**Density and volume per atom of crystals that contain tin: calculated values**

I calculated the density and volume per atom of 9 crystals that contain tin with r2SCAN+rVV10, using VASP 6.6.1, and the values are collected below.

```
crystal,density (g/cm³),volume per atom (Å³)
HfSnO4 (Pmn2_1),8.189,12.207
HfNi2Sn (Heusler),11.528,14.929
Sn5PbO8 (P-1),6.588,16.722
CdSn3O4 (Amm2),6.580,16.799
ReSnS4 (Pmma),5.916,20.263
PtSnSe4 (C2/m),7.172,24.297
SiGe3Sn2 (P3m1),5.127,26.094
GeSn3Se4 (Cmc2_1),5.851,26.418
SnSe (zinc blende),4.397,37.326
```

Of all entries, HfNi2Sn shows the highest density, at 11.528 g/cm³, while the lowest density belongs to SnSe, at 4.397 g/cm³. In general, where the density is higher, the volume per atom tends to be smaller. One exception is PtSnSe4: its density is higher than that of CdSn3O4 (7.172 g/cm³ against 6.580 g/cm³), yet its volume per atom is larger (24.297 Å³ against 16.799 Å³). I find PtSnSe4 denser than CdSn3O4, although its volume per atom is larger. The explanation is the mean atomic mass, which is 105 u for PtSnSe4 and 67 u for CdSn3O4.